The table below lists the effective hole mass and effective electron mass of 8 crystals that contain magnesium, all calculated with PBEsol in VASP.

```json
[
  {"crystal": "Mg2VBO6", "structure": "R3", "hole mass (mₑ)": 2.497, "electron mass (mₑ)": 2.829},
  {"crystal": "Mg2HfSiAs4", "structure": "I-4", "hole mass (mₑ)": 1.367, "electron mass (mₑ)": 0.428},
  {"crystal": "MgZnSiO4", "structure": "Imma", "hole mass (mₑ)": 1.128, "electron mass (mₑ)": 0.341},
  {"crystal": "Mg4Te2SeS", "structure": "Cm", "hole mass (mₑ)": 0.550, "electron mass (mₑ)": 0.206},
  {"crystal": "Mg6CdTe4Se3", "structure": "R3m", "hole mass (mₑ)": 0.361, "electron mass (mₑ)": 0.172},
  {"crystal": "Mg3CdTe3Se", "structure": "Pmm2", "hole mass (mₑ)": 0.357, "electron mass (mₑ)": 0.156},
  {"crystal": "Mg2CdHg2Te5", "structure": "C222_1", "hole mass (mₑ)": 0.159, "electron mass (mₑ)": 0.062},
  {"crystal": "MgZn3Hg2Se6", "structure": "P1", "hole mass (mₑ)": 0.146, "electron mass (mₑ)": 0.055}
]
```

The effective electron mass ranges from 0.055 mₑ for MgZn3Hg2Se6 up to 2.829 mₑ for Mg2VBO6. The order by effective electron mass matches the order by effective hole mass exactly for every crystal in the table.